## Films that contain oxygen: mean nearest-neighbour distance, work function and density of states near the Fermi level

This update covers 10 films that contain oxygen, with the mean nearest-neighbour distance, work function and density of states near the Fermi level of each calculated with PBEsol in the unnamed code.

| crystal | crystal structure | film | mean nearest-neighbour distance (Å) | work function (eV) | DOS within 0.2 eV of the Fermi level (states/eV per atom) |
|---|---|---|---|---|---|
| CsSeO4(001) | I4_1/amd | 14.6 Å | 1.8911 | 7.38 | 1.346 |
| Mn2ZnO6(10-11) | P-31m | 11.9 Å | 1.7927 | 6.41 | 0.348 |
| WO2(110) | P4_2/mnm | 7.0 Å | 1.9380 | 5.37 | 0.416 |
| Pb5Se2O8(010) | – | 15 Å, Se at the surface | 2.1993 | 5.31 | 0.139 |
| NbWO4(010) | Cmmm | 7.0 Å | 1.9459 | 5.24 | 0.459 |
| La2Co2Se2O3(100) | I4/mmm | 4.0 Å | 2.2337 | 4.39 | 0.676 |
| ScWO4(010) | Cmmm | 10.4 Å | 1.9623 | 4.27 | 0.483 |
| SrYCoO4(100) | I4mm | 7.4 Å | 2.0173 | 3.33 | 0.382 |
| Ba2IrO4(100) | I4/mmm | 6.0 Å | 2.2089 | 3.19 | 0.795 |
| Ba6NO3F2(010) | C2/m | 11.7 Å | 2.5748 | 2.14 | 0.301 |

At the top end of the density of states near the Fermi level column is CsSeO4(001) (1.346 states/eV per atom), and at the bottom end is Pb5Se2O8(010) (0.139 states/eV per atom). Knowing the density of states near the Fermi level of a crystal in this table tells us little about its mean nearest-neighbour distance.